### Crystals of space group P3m1 that contain sulfur: calculated band gaps

I calculated the band gaps of 8 crystals of space group P3m1 that contain sulfur with r2SCAN, using VASP 6.6.1, and collect the results in the table below. I took the crystal structures from earlier relaxations performed with PBEsol. The mean atomic mass follows from the formula and does not depend on the calculations.

```
crystal      band gap (eV)  mean atomic mass (u)
Hg3Te2S               0.00                148.17
Zn4TeS3               0.77                 60.66
Hg4SeS3               0.00                122.19
Hg4Pb2Te3S3           0.00                141.31
Zn3SeS2               2.18                 56.54
CdHgTeS               0.00                118.16
Cd3HgTe2SeS           0.15                113.01
Zn3HgS4               1.35                 65.62
```

Averaged over the 3 crystals that contain zinc, the band gap is 1.43 eV. For the other crystals the mean is 0.03 eV. On the whole, the mean atomic mass falls as the band gap rises: where the band gap is larger, the mean atomic mass is mostly lower. An exception is Zn3HgS4: its band gap of 1.35 eV is larger than that of Zn4TeS3 (0.77 eV), but its mean atomic mass is higher, 65.62 u compared with 60.66 u.